Using MACE 0.3.16 at the MACE-MPA-0 level, we calculated the Poisson's ratio, longitudinal speed of sound and density of 8 crystals that contain silicon. The values are listed below.

```
crystal              Poisson's ratio  longitudinal speed of sound (km/s)  density (g/cm³)
Ni2PdPtSi3Ge (Pm)               0.31                                5.35             8.60
ZrHfTiSiO8 (Imm2)               0.29                                7.40             5.89
Ti2TaSi6 (C222)                 0.22                                8.00             5.80
TiVCo2Si2 (Pmn2_1)              0.30                                7.19             5.98
NiRu2Si2Ge (P4/mmm)             0.38                                6.05             8.61
Ba2CrSi2O8 (P4bm)               0.32                                5.40             4.34
CoPd5Si2Ge (Pm)                 0.35                                5.05             9.36
ZrNiSi2 (P4/mmm)                0.34                                6.36             5.99
```

CoPd5Si2Ge has the highest density in the table, at 9.36 g/cm³, whereas the lowest density belongs to Ba2CrSi2O8, at 4.34 g/cm³. There is a general tendency for the density to rise with the Poisson's ratio: a higher Poisson's ratio mostly goes with a higher density. Compare Ba2CrSi2O8 with ZrHfTiSiO8: Ba2CrSi2O8 has the higher Poisson's ratio (0.32 against 0.29) but the lower density (4.34 g/cm³ against 5.89 g/cm³).